The following table contains the band gap and volume per atom of 12 crystals of space group P-3m1. These values were obtained by calculation with r2SCAN, run in the unnamed code.

| crystal | band gap (eV) | volume per atom (Å³) |
|---|---|---|
| Gd2O3 | 4.118 | 14.20 |
| Sr3ZrSn2O9 | 3.932 | 13.67 |
| Sr3MgNb2O9 | 3.280 | 12.85 |
| LuGa2InO6 | 2.409 | 11.70 |
| LiCuB2C2 | 0.977 | 7.83 |
| LaSc2N3 | 0.181 | 13.55 |
| GeSn2Te3 | 0.164 | 30.49 |
| SrZn2Sb2 | 0.000 | 27.22 |
| TiAl | 0.000 | 16.66 |
| Ni2SnBi | 0.000 | 18.03 |
| Hf2TiN3 | 0.000 | 10.94 |
| Zr2SiN3 | 0.000 | 10.57 |

The band gap of Sr3ZrSn2O9 was 3.932 eV and that of LaSc2N3 was 0.181 eV, a clear difference, while their volume per atom was nearly equal at 13.67 Å³ and 13.55 Å³. The volume per atom and the band gap did not appear to be related in any clear way for these crystals. Splitting the table gave a mean band gap of 3.435 eV for the 4 crystals that contain oxygen and of 0.165 eV for the others.